None of the values in this table are measured. The band gaps of these 18 crystals that contain calcium come from LAK calculations carried out in VASP 6.6.1. Unlike the other columns, the mean atomic mass needs no calculation, since the formula alone fixes it.

| crystal | structure | band gap (eV) | mean atomic mass (u) |
|---|---|---|---|
| CaF2 | fluorite | 7.688 | 26.0 |
| CaHfO3 | cubic perovskite | 4.473 | 53.3 |
| CaZr2PbO6 | P4/mmm | 3.368 | 52.6 |
| CaZnO2 | I4_1/amd | 3.089 | 34.4 |
| Ca2BiSbO6 | C2/m | 3.059 | 50.7 |
| CaSe | rock salt | 2.815 | 59.5 |
| BaCaTi2O6 | Cmcm | 2.414 | 36.9 |
| Ca3AsBr3 | Pm-3m | 2.176 | 62.1 |
| Ca2HN | P-3m1 | 1.963 | 23.8 |
| Ca2AuN | Heusler | 0.575 | 72.8 |
| Ca3BiN | Pm-3m | 0.517 | 68.6 |
| SrCaIr2O6 | Amm2 | 0.000 | 60.8 |
| CaPd2Si2 | I4/mmm | 0.000 | 61.8 |
| Ca3SiN | Pm-3m | 0.000 | 32.5 |
| Ca2GaSb | Amm2 | 0.000 | 67.9 |
| Ca3GeN | Pm-3m | 0.000 | 41.4 |
| Ca6SiGeN2 | Fm-3m | 0.000 | 36.9 |
| CaLi2 | I4/mmm | 0.000 | 18.0 |

It helps to group the crystals. Those that contain silicon, 3 in all, have a mean band gap of 0.000 eV, while the others come to 2.142 eV. Knowing the band gap of a crystal here tells you little about its mean atomic mass.